Let us work through a set of 9 nitrogen vacancies in crystals that contain nitrogen. Their defect formation energy, maximum gap near the Fermi level and maximum shift of a host atom were calculated with the unnamed code at the r2SCAN level and are listed below.

```
crystal   crystal structure                                                                                              defect  defect formation energy (eV)  max. gap near the Fermi level (eV)  max. shift of a host atom (Å)
NaCNO                   R3m                                                                         N vacancy, cell of 51 atoms                         3.583                                 4.4                           0.37
BN                 wurtzite                                                                         N vacancy, cell of 47 atoms                         5.537                                 3.5                           0.11
AlN                wurtzite                                                                         N vacancy, cell of 47 atoms                         6.642                                 2.9                           0.09
NaNO3                  R-3c                                                                         N vacancy, cell of 29 atoms                         2.951                                 1.8                           1.03
ScAlN2               Pna2_1                                                           N vacancy (site 1 of 2), cell of 31 atoms                         4.893                                 1.6                           0.09
PdN2O6                    –                                                                  N vacancy, sheet, cell of 35 atoms                         1.976                                 1.3                           1.19
ScGaN2                 R-3m                                                                         N vacancy, cell of 27 atoms                         3.849                                 1.1                           0.05
YSc2InN4              I-4m2  N vacancy (next to 2 In, 3 Sc and 1 Y), −0.75% biaxial strain in the (001) plane, cell of 39 atoms                         2.579                                 0.8                           0.13
Sc4InN5                R-3m                                                           N vacancy (site 2 of 3), cell of 29 atoms                         2.359                                 0.5                           0.12
```

Now compare defect formation energy with maximum shift of a host atom. On the whole, the crystals with a higher defect formation energy are the ones whose maximum shift of a host atom is smaller. An exception appears with the N vacancy in NaCNO and the N vacancy in Sc4InN5. Although the N vacancy in NaCNO has the higher defect formation energy (3.583 eV against 2.359 eV), its maximum shift of a host atom of 0.37 Å is larger than the 0.12 Å of the N vacancy in Sc4InN5. The defect formation energy ranges from 1.976 eV for the N vacancy in PdN2O6 up to 6.642 eV for the N vacancy in AlN. The 3 crystals that contain oxygen have a mean defect formation energy of 2.837 eV. For the others, the mean is 4.310 eV. Each defect is neutral, and any atom added or removed is exchanged with its pure element.